For 7 crystals that contain oxygen, I calculated the maximum atomic spin moment and band gap with r2SCAN+rVV10 in VASP. The results are in the table below. For the structures themselves, I relied on an earlier relaxation with r2SCAN.

| crystal | structure | max. spin moment of an atom (μB) | band gap (eV) |
|---|---|---|---|
| MgNiO2 | R-3m | 1.66 | 2.5 |
| YCrO3 | Pnma | 2.82 | 2.0 |
| CrHO2 | Cmcm | 2.90 | 1.8 |
| Ti2FeNiO6 | R3 | 3.71 | 0.2 |
| BiFeO3 | R3c | 3.96 | 1.8 |
| FeSbO3 | R3m | 3.97 | 1.7 |
| MnH4Br2O2 | C2/m | 4.54 | 2.9 |

The maximum atomic spin moment is largest for MnH4Br2O2 and smallest for MgNiO2, at 4.54 μB and 1.66 μB. The maximum atomic spin moment does not follow the band gap in any clear way here.